### Calculated maximum atomic spin moment and density of states near the Fermi level for a set of films with (10-10) faces

Using r2SCAN within VASP, we calculated the maximum atomic spin moment and density of states near the Fermi level of 12 films with (10-10) faces. The results are collected in the table. Structural relaxation preceded the present calculations and was carried out with PBEsol.

```
crystal	crystal structure	film	max. spin moment of an atom (μB)	DOS within 0.2 eV of the Fermi level (states/eV per atom)
InNi3(10-10)	P6_3/mmc	4.6 Å	0.72	0.72
CoPdSn2(10-10)	P-3m1	3.4 Å	1.55	0.62
AlCo(10-10)	R-3m	5.4 Å	1.65	0.39
Fe5Ge3Pb2(10-10)	–	7 Å, Pb at the surface	2.48	0.64
FeGe(10-10)	–	7 Å, Ge at the surface	2.55	0.58
Fe5Si2Ge3(10-10)	–	7 Å, Si at the surface	2.59	0.52
Ba2TiMnSe6(10-10)	–	12 Å, Se at the surface	3.08	0.24
Ba2TiMnTeSe5(10-10)	–	12 Å, Te at the surface	3.16	0.27
Mn3Sb2As(10-10)	–	10 Å, As at the surface	3.73	0.37
Mn3BiSb2(10-10)	–	10 Å, Bi at the surface	3.75	0.41
MnBi(10-10)	NiAs type	11.0 Å	3.90	0.39
CrTe(10-10)	NiAs type	3.5 Å	3.94	0.33
```

The largest maximum atomic spin moment in the table, 3.94 μB, belongs to CrTe(10-10), and the smallest, 0.72 μB, to InNi3(10-10). Crystals with a larger maximum atomic spin moment tend to have a lower density of states near the Fermi level. One departure from the trend concerns MnBi(10-10) and Ba2TiMnSe6(10-10): the maximum atomic spin moment of MnBi(10-10) is larger (3.90 μB versus 3.08 μB), yet its density of states near the Fermi level (0.39 states/eV per atom) is higher than that of Ba2TiMnSe6(10-10) (0.24 states/eV per atom).